## Electron affinity, band gap and ionisation energy for films with (11-20) faces

The values in the table are not measured but calculated: electron affinity, band gap and ionisation energy for 8 films with (11-20) faces, obtained with PBEsol in CP2K. Before these calculations, the structures were relaxed with a different method, LDA.

| crystal | crystal structure | film | electron affinity (eV) | band gap (eV) | ionisation energy (eV) |
|---|---|---|---|---|---|
| InGaZnO4(11-20) | R3m | 8.2 Å | 4.630 | 1.41 | 6.0 |
| InBP2(11-20) | R3m | 7.2 Å | 4.508 | 0.54 | 5.1 |
| Al2Ga2As3P(11-20) | R3m | 9.8 Å | 4.416 | 0.67 | 5.1 |
| AlGa4P5(11-20) | R3m | 7.6 Å | 4.386 | 1.11 | 5.5 |
| Pb3TeSeS(11-20) | P3m1 | 6.4 Å | 3.966 | 0.37 | 4.3 |
| LiNbO3(11-20) | R3c | 5.1 Å | 3.248 | 3.56 | 6.8 |
| YScAlN3(11-20) | P3m1 | 9.5 Å | 2.308 | 0.85 | 3.2 |
| Sr2CaF6(11-20) | P-3m1 | 3.9 Å | 0.929 | 6.12 | 7.1 |

Looking down the ionisation energy column, the largest value belongs to Sr2CaF6(11-20) (7.1 eV) and the smallest to YScAlN3(11-20) (3.2 eV). If we order the crystals by band gap, the ionisation energy mostly increases along the list as well. Not every pair follows this. Although YScAlN3(11-20) has a larger band gap than InBP2(11-20) (0.85 eV against 0.54 eV), its ionisation energy is lower (3.2 eV against 5.1 eV). Splitting the table helps: the 3 crystals that contain aluminium average 4.6 eV in ionisation energy, while the others average 5.9 eV.